The table lists the surface energy and work function of 13 films with (010) faces, calculated at the PBE level with VASP.

| crystal | crystal structure | film | surface energy (J/m²) | work function (eV) |
|---|---|---|---|---|
| PdTeSe(010) | C2/m | 5.9 Å | 0.525 | 5.0 |
| CoWP(010) | Pnma | 7.5 Å | 2.489 | 4.8 |
| CuAgO2(010) | C2/m | 8.5 Å | 1.166 | 4.5 |
| PdGe(010) | Pnma | 7.2 Å | 1.061 | 4.5 |
| In2Ir(010) | Fddd | 10.0 Å | 0.906 | 4.3 |
| Al2CuAg(010) | Cm | 7.4 Å | 0.856 | 4.2 |
| Ti2SiGe(010) | C2/m | 7.3 Å | 1.592 | 4.1 |
| Zr3Ru2WSi3(010) | Amm2 | 17.8 Å | 2.465 | 3.9 |
| TiNbSi2(010) | Immm | 6.8 Å | 1.302 | 3.8 |
| RbRu2Ge2(010) | Fddd | 8.0 Å | 1.127 | 3.5 |
| Zr2HfTiN2(010) | Amm2 | 15.4 Å | 2.182 | 3.3 |
| Ca2WN2(010) | C2/m | 10.3 Å | 0.766 | 3.1 |
| ZrHf2CN2(010) | Imm2 | 6.9 Å | 1.523 | 2.6 |

For the crystals listed, the work function shows no evident dependence on the surface energy. The work function ranges from 2.6 eV for ZrHf2CN2(010) to 5.0 eV for PdTeSe(010). The 3 crystals that contain nitrogen have a mean work function of 3.0 eV, compared with 4.3 eV for the remaining entries.